# Crystals that contain nickel and their volume per atom and degree of spin polarisation near the Fermi level

Calculations with SIESTA 5.4.2 at the PW91 level furnish the volume per atom and degree of spin polarisation near the Fermi level of the 19 crystals that contain nickel collected in the following table.

```json
[
  {"crystal": "MnNi3", "structure": "Cu3Au type", "volume per atom (Å³)": 11.326, "degree of spin polarisation (%)": 1.71},
  {"crystal": "Ni3Pt", "structure": "Cmmm", "volume per atom (Å³)": 12.279, "degree of spin polarisation (%)": 73.30},
  {"crystal": "NiPd", "structure": "R-3m", "volume per atom (Å³)": 13.280, "degree of spin polarisation (%)": 80.05},
  {"crystal": "Co2NiIr", "structure": "Pmmm", "volume per atom (Å³)": 11.973, "degree of spin polarisation (%)": 33.34},
  {"crystal": "MnCoNi5Pd", "structure": "Pmm2", "volume per atom (Å³)": 11.744, "degree of spin polarisation (%)": 58.20},
  {"crystal": "FeNi3", "structure": "Cmmm", "volume per atom (Å³)": 11.064, "degree of spin polarisation (%)": 70.74},
  {"crystal": "Fe2Co2NiPd3", "structure": "P2/m", "volume per atom (Å³)": 13.051, "degree of spin polarisation (%)": 69.91},
  {"crystal": "LaNi5", "structure": "P6/mmm", "volume per atom (Å³)": 14.297, "degree of spin polarisation (%)": 40.17},
  {"crystal": "FeNi", "structure": "R-3m", "volume per atom (Å³)": 11.326, "degree of spin polarisation (%)": 65.44},
  {"crystal": "MnNiSb", "structure": "half-Heusler", "volume per atom (Å³)": 17.381, "degree of spin polarisation (%)": 84.44},
  {"crystal": "Ni3Pd", "structure": "Cmmm", "volume per atom (Å³)": 12.023, "degree of spin polarisation (%)": 80.95},
  {"crystal": "Co2NiPt", "structure": "P3m1", "volume per atom (Å³)": 12.415, "degree of spin polarisation (%)": 62.27},
  {"crystal": "Fe2Ni", "structure": "I4/mmm", "volume per atom (Å³)": 11.566, "degree of spin polarisation (%)": 57.94},
  {"crystal": "ZnCrFeNi", "structure": "P4mm", "volume per atom (Å³)": 12.920, "degree of spin polarisation (%)": 23.18},
  {"crystal": "Fe2Ni", "structure": "cubic Laves", "volume per atom (Å³)": 11.828, "degree of spin polarisation (%)": 24.56},
  {"crystal": "CrFeNiCu", "structure": "P4mm", "volume per atom (Å³)": 11.485, "degree of spin polarisation (%)": 16.85},
  {"crystal": "FeNi", "structure": "CsCl type", "volume per atom (Å³)": 11.679, "degree of spin polarisation (%)": 79.63},
  {"crystal": "MnNiPdPt", "structure": "Pmmm", "volume per atom (Å³)": 13.983, "degree of spin polarisation (%)": 21.07},
  {"crystal": "Fe2Ni", "structure": "CdI2 type", "volume per atom (Å³)": 11.548, "degree of spin polarisation (%)": 68.12}
]
```

At 84.44 %, the degree of spin polarisation near the Fermi level of MnNiSb is the highest in the table, whereas that of MnNi3, at 1.71 %, is the lowest. As far as these crystals are concerned, the volume per atom and the degree of spin polarisation near the Fermi level seem to vary independently. Consider MnCoNi5Pd and Fe2Ni (cubic Laves). Their volumes per atom are nearly equal, 11.744 Å³ against 11.828 Å³, whereas their degrees of spin polarisation near the Fermi level, 58.20 % against 24.56 %, are not.

The densities given here are likely to be slightly low, since PW91 usually yields volumes a little larger than measured.